Computed mean nearest-neighbour distance and minimum direct gap for crystals that contain oxygen

I've put the mean nearest-neighbour distance and minimum direct gap of 10 crystals that contain oxygen into the table below. The figures come from AM05 calculations run in SIESTA. Unlike the other values, the mean atomic mass does not depend on the calculations, only on the formula.

| crystal | structure | mean nearest-neighbour distance (Å) | minimum direct gap (eV) | mean atomic mass (u) |
|---|---|---|---|---|
| Al2O3 | C2/m | 1.799 | 4.74 | 20 |
| Mg4ZnCdO6 | P-3m1 | 2.144 | 2.23 | 31 |
| Ca3ZnO4 | Cmmm | 2.303 | 3.06 | 31 |
| MgZn3O4 | Amm2 | 1.951 | 1.48 | 36 |
| Al6Cd4SO12 | I-43m | 1.882 | 2.93 | 36 |
| KLaTi2O6 | Amm2 | 2.075 | 2.17 | 37 |
| Mg2HfGeO6 | R3 | 1.967 | 3.96 | 40 |
| Cu2O | Pn-3m | 1.834 | 0.50 | 48 |
| BaSr2Zr3O9 | P4/mmm | 2.239 | 3.44 | 49 |
| Sr3LaTa3O12 | R3m | 2.059 | 3.20 | 60 |

The mean nearest-neighbour distance ranges from 1.799 Å for Al2O3 up to 2.303 Å for Ca3ZnO4. The mean nearest-neighbour distance does not follow the mean atomic mass in any clear way in this set.